### Crystals of space group Im-3m: density, formation energy and volume per atom

This entry lists 11 crystals of space group Im-3m together with their density, formation energy and volume per atom, which I obtained from PBE calculations in VASP 6.6.1. The column with mean atomic mass is taken from the formula, not from any calculation.

| crystal | density (g/cm³) | formation energy (eV/atom) | volume per atom (Å³) | mean atomic mass (u) |
|---|---|---|---|---|
| Cs4I3Br | 4.20 | -1.68 | 49.007 | 124 |
| Ta7Nb | 15.44 | 0.01 | 18.281 | 170 |
| NbAg7 | 9.77 | 0.36 | 18.012 | 106 |
| FeMo7 | 9.87 | 0.06 | 15.293 | 91 |
| Zr4Ni7Ge6 | 7.99 | -0.63 | 14.808 | 71 |
| Ba3SrHf4O12 | 7.99 | -3.40 | 14.602 | 70 |
| Sr4Zr3TiO12 | 5.13 | -3.23 | 13.971 | 43 |
| Al4RhRu3 | 7.89 | -0.77 | 13.521 | 64 |
| Fe5Mo3 | 9.03 | 0.16 | 13.034 | 71 |
| Zn4Fe3Cu | 7.92 | 0.13 | 12.912 | 62 |
| Mn3Fe5 | 8.27 | 0.08 | 11.141 | 56 |

Crystals with a larger volume per atom mostly have a higher mean atomic mass as well, though not without exceptions. An exception I find is Sr4Zr3TiO12, whose volume per atom (13.971 Å³) is larger than that of Fe5Mo3 (13.034 Å³) while its mean atomic mass (43 u) is lower than that of Fe5Mo3 (71 u). Ta7Nb and NbAg7 are almost equal in volume per atom, at 18.281 Å³ and 18.012 Å³. Their mean atomic masses, 170 u and 106 u, are not. Of all entries, Cs4I3Br comes out with the largest volume per atom (49.007 Å³), while Mn3Fe5 has the smallest (11.141 Å³).

PBE usually gives volumes slightly larger than measured, and so densities slightly too low.